Below are 6 films with (110) faces with their maximum atomic spin moment and density of states near the Fermi level. We computed them with PBE, using FLEUR. The structures were relaxed beforehand with PBEsol.

```
crystal         crystal structure                    film  max. spin moment of an atom (μB)  DOS within 0.2 eV of the Fermi level (states/eV per atom)
Nb2Cr3Co5(110)                  –  9 Å, Nb at the surface                               0.0                                                       1.31
Ni(110)                       fcc                   7.3 Å                               0.8                                                       1.69
NiPd(110)                  P4/mmm                  11.3 Å                               0.9                                                       1.55
FeCo(110)                       –  8 Å, Co at the surface                               2.9                                                       0.67
FeNi(110)                  P4/mmm                   7.0 Å                               3.0                                                       1.06
Mn2ZnAl(110)               P4/mmm                   7.7 Å                               3.1                                                       0.84
```

The maximum atomic spin moment and the density of states near the Fermi level mostly run against each other: a larger maximum atomic spin moment usually means a lower density of states near the Fermi level. Ni(110) and Nb2Cr3Co5(110) break the trend. With 0.8 μB, the maximum atomic spin moment of Ni(110) is larger than the 0.0 μB of Nb2Cr3Co5(110). The density of states near the Fermi level of Ni(110) is higher, though: 1.69 states/eV per atom against 1.31 states/eV per atom. The mean density of states near the Fermi level is 1.43 states/eV per atom for the 3 crystals that contain nickel and 0.94 states/eV per atom for the rest.